## Density of states near the Fermi level, work function and net spin moment per atom of films with (110) faces

The density of states near the Fermi level, work function and net spin moment per atom of 8 films with (110) faces are shown below. They were computed with VASP 6.6.1 at the PBEsol level. Structure relaxation was done earlier, with PBE.

\begin{tabular}{lrrrrr}
\hline
crystal & crystal structure & film & DOS within 0.2 eV of the Fermi level (states/eV per atom) & work function (eV) & net moment per atom (μB) \\
\hline
Fe(110) & – & 10 Å, Fe at the surface & 1.2 & 4.89 & 2.40 \\
FeCo(110) & CsCl type & 6.0 Å & 0.8 & 4.91 & 2.26 \\
FeRh(110) & CsCl type & 8.5 Å & 0.9 & 4.90 & 2.11 \\
Al2Fe3Ru3(110) & – & 8 Å, Ru at the surface & 1.1 & 4.82 & 0.92 \\
Nb3Fe2(110) & – & 12 Å, Fe at the surface & 1.5 & 4.11 & 0.92 \\
MnAl2Cu(110) & P4/mmm & 4.0 Å & 0.5 & 4.53 & 0.83 \\
MnAl2Ni(110) & P4/mmm & 4.0 Å & 0.8 & 4.59 & 0.81 \\
ZrCrRu2(110) & P4/mmm & 8.9 Å & 1.3 & 4.29 & 0.47 \\
\hline
\end{tabular}

Crystals with a larger work function mostly have a larger net spin moment per atom as well. MnAl2Ni(110) goes against this tendency when set beside Nb3Fe2(110). Its work function is larger (4.59 eV against 4.11 eV). Its net spin moment per atom is smaller (0.81 μB against 0.92 μB). The mean net spin moment per atom is 1.72 μB for the 5 crystals that contain iron. It is 0.70 μB for the rest. Fe(110) has the largest net spin moment per atom in the table (2.40 μB). The smallest belongs to ZrCrRu2(110) (0.47 μB).